Table of band gaps for crystals of space group P2 that contain tin

This table collects calculated band gaps for 8 crystals of space group P2 that contain tin, obtained with r2SCAN in the unnamed code. The structures were not relaxed with the method used here but with PBEsol. The mean atomic mass column is derived from the formula, not from the calculations.

| crystal | band gap (eV) | mean atomic mass (u) |
|---|---|---|
| Sn2Pb | 0.00 | 148.21 |
| Sn2Sb | 0.00 | 119.73 |
| InSn2 | 0.00 | 117.41 |
| GaSn2 | 0.00 | 102.38 |
| HfSiSnO6 | 4.06 | 46.81 |
| Na6WSnO8 | 3.05 | 35.53 |
| SnSiO4 | 2.84 | 35.13 |
| TiSi3Sn2O12 | 4.04 | 31.20 |

In general, the mean atomic mass is lower where the band gap is larger. The tendency does not hold for HfSiSnO6 and SnSiO4. Although HfSiSnO6 has a larger band gap, 4.06 eV against 2.84 eV, its mean atomic mass of 46.81 u is higher than the 35.13 u of SnSiO4. The mean band gap is 3.50 eV for the 4 crystals that contain oxygen and 0.00 eV for the others.